# Properties of films with (100) faces: electron affinity and minimum direct gap

This table collects calculated electron affinity and minimum direct gap for 11 films with (100) faces. All values come from revPBE calculations carried out in GPAW 26.7.0. All structures used here had first been relaxed with PBE.

| crystal | crystal structure | film | electron affinity (eV) | minimum direct gap (eV) |
|---|---|---|---|---|
| AlGa2P2N(100) | Imm2 | 7.3 Å | 4.5 | 0.5 |
| Ga3As2P(100) | Imm2 | 6.0 Å | 4.6 | 0.9 |
| Al4Ga2Sb3As3(100) | – | 8 Å, Sb at the surface | 3.9 | 1.0 |
| Al4GaAs2P3(100) | Imm2 | 7.9 Å | 4.1 | 1.4 |
| GaPSe4(100) | I-4 | 6.0 Å | 3.8 | 1.6 |
| Al2GaAs3(100) | – | 8 Å, As at the surface | 4.0 | 1.6 |
| Ga2AsP(100) | – | 8 Å, As at the surface | 3.6 | 1.9 |
| GeO2(100) | Pbcn | 6.6 Å | 6.3 | 2.1 |
| MgSiN2(100) | Pna2_1 | 13.3 Å | 2.4 | 2.3 |
| Li3AgBrCl3(100) | I4mm | 12.9 Å | 3.0 | 3.4 |
| HfO2(100) | P4_2/nmc | 7.2 Å | 1.9 | 3.9 |

There is a general tendency for the minimum direct gap to be smaller in crystals with a larger electron affinity. The tendency does not hold for GeO2(100) and Al4Ga2Sb3As3(100). With an electron affinity of 6.3 eV, GeO2(100) exceeds Al4Ga2Sb3As3(100) (3.9 eV), while its minimum direct gap of 2.1 eV is larger than the 1.0 eV of Al4Ga2Sb3As3(100). No crystal in the table exceeds the electron affinity of GeO2(100), which is 6.3 eV, and none falls below that of HfO2(100), which is 1.9 eV.